## Maximum zone-centre phonon frequency without LO shift and volume per atom for a set of crystals of space group I4_1/amd

Using SevenNet-l3i5 in SevenNet, I worked out the maximum zone-centre phonon frequency without LO shift and volume per atom for 7 crystals of space group I4_1/amd, and these calculated values make up the table below.

```
crystal	max. phonon at Γ, no LO shift (cm⁻¹)	volume per atom (Å³)
Sn	105.6	28.4
Cu2PbO2	591.2	15.7
YInN2	489.1	14.0
BiNO4	837.2	12.7
CeNO4	756.2	12.0
V2N	633.9	10.5
TaBO4	952.4	9.1
```

There is a general tendency for the volume per atom to be smaller where the maximum zone-centre phonon frequency without LO shift is higher. One exception concerns BiNO4 and V2N. The maximum zone-centre phonon frequency without LO shift is higher for BiNO4 (837.2 cm⁻¹) than for V2N (633.9 cm⁻¹), while the volume per atom of BiNO4, at 12.7 Å³, is larger than that of V2N, at 10.5 Å³.